# Results for crystals that contain phosphorus: elastic constant C44, maximum zone-centre phonon frequency without LO shift, transverse speed of sound and elastic constant C11

We computed the elastic constant C44, maximum zone-centre phonon frequency without LO shift, transverse speed of sound and elastic constant C11 of 9 crystals that contain phosphorus at the LDA level in GPAW 26.7.0, and the table gathers the values.

| crystal | structure | C44 (GPa) | max. phonon at Γ, no LO shift (cm⁻¹) | transverse speed of sound (km/s) | C11 (GPa) |
|---|---|---|---|---|---|
| B2PN | P3m1 | 173.6 | 979 | 7.79 | 475 |
| TaP | I4_1md | 117.1 | 415 | 3.28 | 383 |
| GaBP2 | P3m1 | 65.3 | 716 | 4.61 | 221 |
| MgNiP | half-Heusler | 43.0 | 332 | 3.16 | 193 |
| NaCaP | P-62m | 37.9 | 301 | 3.84 | 93 |
| Cu3PSe4 | P-43m | 34.5 | 314 | 2.09 | 101 |
| AlTlAsP | P3m1 | 25.3 | 381 | 2.31 | 110 |
| Mg2PI | R-3m | 17.8 | 307 | 2.74 | 115 |
| Na3PSe4 | I-43m | 5.8 | 407 | 1.47 | 46 |

The maximum zone-centre phonon frequency without LO shift is highest for B2PN (979 cm⁻¹) and lowest for NaCaP (301 cm⁻¹). The elastic constant C11 and the maximum zone-centre phonon frequency without LO shift largely go together in this set: a higher elastic constant C11 usually comes with a higher maximum zone-centre phonon frequency without LO shift. The trend does not hold for Mg2PI and Na3PSe4. Although the elastic constant C11 of Mg2PI is higher (115 GPa versus 46 GPa), its maximum zone-centre phonon frequency without LO shift (307 cm⁻¹) is lower than that of Na3PSe4 (407 cm⁻¹).